**Films with (100) faces, with calculated electron affinity and band gap**

Calculations with PBEsol in PySCF 2.15.1 gave the electron affinity and band gap of the 6 films with (100) faces listed here. The geometries used here came from an earlier relaxation with PBE.

| crystal | crystal structure | film | electron affinity (eV) | band gap (eV) |
|---|---|---|---|---|
| In3SbAsP(100) | – | 9 Å, As at the surface | 4.2 | 0.52 |
| In6BiSb2AsP2(100) | – | 9 Å, Bi at the surface | 4.1 | 0.19 |
| In2AsP(100) | Pmn2_1 | 8.6 Å | 4.0 | 0.98 |
| AlGa2SbP2(100) | I-4m2 | 4.1 Å | 3.9 | 0.89 |
| Al3SbAs2(100) | I-4m2 | 4.2 Å | 3.7 | 1.39 |
| BaBrCl(100) | P4/nmm | 12.3 Å | 2.9 | 4.60 |

The table showed a tendency for crystals of larger band gap to have a smaller electron affinity. Compared with In6BiSb2AsP2(100), In3SbAsP(100) had a larger band gap, 0.52 eV against 0.19 eV, but a larger electron affinity, 4.2 eV against 4.1 eV, contrary to the tendency.